**Calculated mean nearest-neighbour distance, effective hole mass and band gap of crystals of space group F-43m**

Calculations with r2SCAN in VASP 6.6.1 give the mean nearest-neighbour distance, effective hole mass and band gap of the 8 crystals of space group F-43m collected in the table.

\begin{tabular}{lrrr}
\hline
crystal & mean nearest-neighbour distance (Å) & hole mass (mₑ) & band gap (eV) \\
\hline
Na4WMoO8 & 1.95 & 6.93 & 4.92 \\
Zn4SiSnO8 & 1.88 & 2.38 & 2.01 \\
LiTiAlPd & 2.65 & 1.05 & 0.93 \\
ZnIn4CdS8 & 2.50 & 0.98 & 1.74 \\
CaY4CdSe8 & 2.77 & 0.57 & 1.75 \\
TiZnGaIr & 2.65 & 0.49 & 0.41 \\
ZrAl2Ru & 2.74 & 0.45 & 0.45 \\
AlGa6InSb8 & 2.67 & 0.06 & 0.36 \\
\hline
\end{tabular}

No crystal in the table exceeds Na4WMoO8 in band gap, which reaches 4.92 eV there, and none falls below AlGa6InSb8, at 0.36 eV. There is a tendency for effective hole mass and band gap to go together: a larger effective hole mass generally comes with a larger band gap.

An exception is LiTiAlPd: its effective hole mass is larger than that of CaY4CdSe8 (1.05 mₑ against 0.57 mₑ), yet its band gap is smaller (0.93 eV against 1.75 eV). If we separate the 3 crystals that contain aluminium from the rest, we find a mean band gap of 0.58 eV for them and of 2.17 eV for the others.